Using GPAW 26.7.0 with LDA, we computed the defect formation energy and density of states near the Fermi level of 18 point defects in crystals that contain aluminium. The table gives the values.

| crystal | crystal structure | defect | defect formation energy (eV) | DOS within 0.4 eV of the Fermi level (states/eV per atom) |
|---|---|---|---|---|
| AlIn2AsP2 | P-3m1 | P-on-As antisite, cell of 24 atoms | 0.07 | 0.411 |
| Mg17Al6Tl6 | C2 | Tl vacancy (next to 1 Al, 9 Mg and 2 Tl), cell of 28 atoms | 0.42 | 0.374 |
| Ta2NbAl9 | C2/m | Ta vacancy, cell of 35 atoms | 1.98 | 0.198 |
| HfAl2W3C2 | P3m1 | W-on-Hf antisite, cell of 32 atoms | 1.47 | 0.460 |
| TiNb2Al9 | C2/m | Ti-on-Nb antisite, cell of 24 atoms | 0.03 | 0.317 |
| Al6NiRu | P-6m2 | Ni-on-Al antisite (next to 7 Al, 1 Ni and 3 Ru), cell of 32 atoms | -1.01 | 0.251 |
| NbAlRu2 | Heusler | Ru-on-Al antisite, cell of 32 atoms | 3.32 | 0.346 |
| Al3CoAu | P3m1 | Al vacancy (11-fold site), cell of 29 atoms | 2.35 | 0.368 |
| Ti4TaNb2Al9 | Pmmm | Ta-on-Nb antisite (site 1 of 2), cell of 32 atoms | 0.14 | 0.616 |
| AlInSbP | R3m | In-on-Al antisite, cell of 28 atoms | 0.16 | 0.100 |
| MgAl2 | P-3m1 | Mg vacancy, cell of 26 atoms | 0.87 | 0.387 |
| Al8Co3 | C2/m | Co vacancy (next to 11 Al and 1 Co), cell of 32 atoms | 2.11 | 0.449 |
| AlInSbAs | P3m1 | Sb-on-Al antisite, cell of 36 atoms | 1.40 | 0.098 |
| AlRu3 | Fm-3m | Ru vacancy (next to 4 Al and 4 Ru), cell of 31 atoms | 0.32 | 1.161 |
| Al2CoCu | P4/mmm | Co-on-Al antisite, cell of 32 atoms | 1.26 | 0.524 |
| TiAlWC | P-3m1 | C interstitial, cell of 33 atoms | 1.20 | 0.380 |
| TiTaAl6 | Cmmm | N interstitial, cell of 33 atoms | -0.56 | 0.312 |
| AlAg | WC type | Al-on-Ag antisite, cell of 36 atoms | 0.67 | 0.294 |

In this table, the density of states near the Fermi level and the defect formation energy showed no clear relation to each other. The Tl vacancy in Mg17Al6Tl6 and the Al vacancy in Al3CoAu had nearly the same density of states near the Fermi level (0.374 states/eV per atom and 0.368 states/eV per atom) but clearly different defect formation energies (0.42 eV and 2.35 eV).